Films that contain arsenic: calculated surface energy and band gap

Each row of the table below is one of 11 films that contain arsenic. The columns give the surface energy and band gap, which we calculated with PBE in SIESTA 5.4.2.

```
crystal            crystal structure    film  surface energy (J/m²)  band gap (eV)
Al5As2P3(11-20)                  R3m   5.9 Å                  0.906            0.3
NiAs2(001)                      Pa-3  11.6 Å                  0.863            0.0
CrAs(010)                       Pnma   3.6 Å                  0.779            0.0
Al2SbAs(100)                   P-4m2   6.4 Å                  0.679            0.0
LaAs(001)                  rock salt   9.3 Å                  0.622            0.0
Ga5InAs3P3(10-10)               P31m   6.0 Å                  0.563            1.0
AlGa2SbAs2(100)                 Imm2   8.4 Å                  0.560            0.8
GaInAsN(11-20)                  P3m1   7.6 Å                  0.454            0.6
Ga2SbAs(11-20)                  P3m1   6.3 Å                  0.427            0.6
BaCd2As2(10-11)                P-3m1  10.6 Å                  0.392            0.7
GaIn4As5(100)                   Imm2   4.3 Å                  0.389            1.6
```

When we sorted the crystals by band gap, the surface energy mostly went the other way: where the band gap was larger, the surface energy was usually lower. Not all crystals followed this. Compared with Ga2SbAs(11-20), Ga5InAs3P3(10-10) had a larger band gap, 1.0 eV against 0.6 eV, and still a higher surface energy, 0.563 J/m² against 0.427 J/m².

Looking down the surface energy column, we found the largest value for Al5As2P3(11-20) (0.906 J/m²) and the smallest for GaIn4As5(100) (0.389 J/m²). Among the crystals, 5 contain gallium. Their mean surface energy was 0.479 J/m², while the others had a mean surface energy of 0.707 J/m².